I ran PBEsol calculations in GPAW 26.7.0 for 6 sheets that contain zinc, and the table gives their band gap, electron affinity and mean nearest-neighbour distance.

```
crystal    band gap (eV)  electron affinity (eV)  mean nearest-neighbour distance (Å)
ZnGeI4              1.58                   4.029                               2.8612
ZnCdI4              2.18                   3.955                               2.8587
ZnSnI2Br4           1.57                   5.040                               2.6595
ZnCdBr4             3.40                   3.636                               2.6402
ZnCdCl4             4.14                   3.617                               2.4847
ZnCdF4              3.98                   4.798                               2.0794
```

Crystals with a larger band gap mostly have a smaller electron affinity. ZnCdF4 does not follow this: its band gap is larger than that of ZnCdI4 (3.98 eV against 2.18 eV), yet its electron affinity is larger (4.798 eV against 3.955 eV).

The electron affinity is largest for ZnSnI2Br4 (5.040 eV) and smallest for ZnCdCl4 (3.617 eV). For ZnGeI4 the electron affinity is 4.029 eV and for ZnSnI2Br4 it is 5.040 eV, a clear difference, even though their band gap values, 1.58 eV and 1.57 eV, are nearly the same.